### Mean nearest-neighbour distance, electron affinity and ionisation energy for a set of films that contain carbon

We calculated the mean nearest-neighbour distance, electron affinity and ionisation energy of 11 films that contain carbon with PBE in CP2K and give the results in the table.

```
crystal         crystal structure    film  mean nearest-neighbour distance (Å)  electron affinity (eV)  ionisation energy (eV)
LiBC5(010)                   Amm2  11.5 Å                                 1.53                   4.894                    5.22
SnGeSiC(11-20)               P3m1   7.4 Å                                 2.06                   4.527                    4.67
Al2CO(11-20)                  R3m   9.7 Å                                 1.88                   4.516                    4.65
Si4GeC(11-20)                P3m1   3.6 Å                                 2.05                   4.340                    4.86
SiSn2C(11-20)                P3m1   3.9 Å                                 2.20                   4.194                    4.46
Si2GeC(11-20)                P3m1   6.9 Å                                 2.00                   4.139                    4.22
AlInTeC(11-20)                R3m   3.6 Å                                 2.19                   4.115                    4.94
CO2(0001)                  P3_121   7.7 Å                                 1.34                   3.984                    9.32
PbCO3(010)                   Pnma  10.5 Å                                 1.55                   3.400                    6.75
HfC(110)              zinc blende  10.7 Å                                 2.13                   2.957                    3.15
KYC4(010)                    C2/m   9.7 Å                                 1.75                   2.938                    5.37
```

The ionisation energy and the mean nearest-neighbour distance tend to run against each other. A higher ionisation energy usually comes with a smaller mean nearest-neighbour distance. AlInTeC(11-20) and Si2GeC(11-20) go the other way. Although the ionisation energy of AlInTeC(11-20) is higher (4.94 eV versus 4.22 eV), its mean nearest-neighbour distance of 2.19 Å is larger than the 2.00 Å found for Si2GeC(11-20). The mean nearest-neighbour distance ranges from 1.34 Å for CO2(0001) up to 2.20 Å for SiSn2C(11-20).